The net spin moment per atom and formation energy of 10 crystals that contain manganese are shown below. They were computed with VASP at the PBE level. The mean atomic mass is not a calculated result. It follows from the chemical formula.

```
crystal,structure,mean atomic mass (u),net moment per atom (μB),formation energy (eV/atom)
ScMn4Al8,I4/mmm,37,0.00,-0.337
Mg2MnIr5B2,P4/mbm,109,0.00,-0.434
Ti5MnSb2,I4/mcm,67,0.06,-0.413
Cs2MnFeS4,Imm2,63,0.54,-0.875
MnH4Br2O2,C2/m,28,0.56,-0.991
Zr6Mn7Al16,Fm-3m,47,0.60,-0.361
SrMnNi2Au2,Pnma,109,0.76,-0.172
MnRu3,Cmmm,90,1.01,0.395
Mn3ZnCd2Te6,P312,102,1.17,-0.124
Mn3CoNiPd,P4mm,65,2.27,-0.076
```

Most crystals with a larger net spin moment per atom also show a higher formation energy. Compare MnH4Br2O2 and ScMn4Al8. The net spin moment per atom is 0.56 μB for MnH4Br2O2 and 0.00 μB for ScMn4Al8. The formation energy is -0.991 eV/atom for MnH4Br2O2 and -0.337 eV/atom for ScMn4Al8. So MnH4Br2O2 has the larger net spin moment per atom but the lower formation energy.

Calculations of this kind do not show whether all of these crystals can be made. Some of them exist only on paper.